Using VASP at the PBEsol level, we obtained the surface energy, electron affinity, ionisation energy and band gap of 9 films that contain zinc, as listed below.

```json
[
  {"crystal": "Na2ZnSnO4(010)", "crystal structure": "C2/m", "film": "7.9 Å", "surface energy (J/m²)": 1.326, "electron affinity (eV)": 3.82, "ionisation energy (eV)": 4.46, "band gap (eV)": 0.644},
  {"crystal": "ZnO(110)", "crystal structure": "zinc blende", "film": "11.3 Å", "surface energy (J/m²)": 1.043, "electron affinity (eV)": 4.98, "ionisation energy (eV)": 6.02, "band gap (eV)": 1.044},
  {"crystal": "ZnSnO3(001)", "crystal structure": "C2/m", "film": "7.5 Å", "surface energy (J/m²)": 0.921, "electron affinity (eV)": 5.97, "ionisation energy (eV)": 7.75, "band gap (eV)": 1.777},
  {"crystal": "ZnIn4P4S(11-20)", "crystal structure": "R3m", "film": "6.2 Å", "surface energy (J/m²)": 0.668, "electron affinity (eV)": 4.64, "ionisation energy (eV)": 5.26, "band gap (eV)": 0.619},
  {"crystal": "ZnSnF6(10-10)", "crystal structure": "R-3", "film": "6.0 Å", "surface energy (J/m²)": 0.512, "electron affinity (eV)": 6.21, "ionisation energy (eV)": 8.65, "band gap (eV)": 2.448},
  {"crystal": "ZnCdSeS(11-20)", "crystal structure": "P3m1", "film": "8.1 Å", "surface energy (J/m²)": 0.358, "electron affinity (eV)": 4.01, "ionisation energy (eV)": 5.99, "band gap (eV)": 1.975},
  {"crystal": "K4ZnAsP(11-20)", "crystal structure": "R3m", "film": "8.5 Å", "surface energy (J/m²)": 0.330, "electron affinity (eV)": 2.55, "ionisation energy (eV)": 2.87, "band gap (eV)": 0.327},
  {"crystal": "Zn2CdSe3(10-10)", "crystal structure": "P6_3mc", "film": "7.1 Å", "surface energy (J/m²)": 0.303, "electron affinity (eV)": 4.09, "ionisation energy (eV)": 5.57, "band gap (eV)": 1.484},
  {"crystal": "ZnCl2(100)", "crystal structure": "Pna2_1", "film": "12.8 Å", "surface energy (J/m²)": 0.297, "electron affinity (eV)": 3.90, "ionisation energy (eV)": 7.12, "band gap (eV)": 3.211}
]
```

ZnCl2(100) shows the largest band gap in the set, 3.211 eV, and K4ZnAsP(11-20) the smallest, 0.327 eV. A larger band gap is, for most entries, accompanied by a higher ionisation energy. For Na2ZnSnO4(010) and ZnIn4P4S(11-20), the trend does not hold: the band gap is 0.644 eV for Na2ZnSnO4(010) and 0.619 eV for ZnIn4P4S(11-20), whereas the ionisation energy is 4.46 eV and 5.26 eV, respectively, so the ionisation energy of Na2ZnSnO4(010) is lower.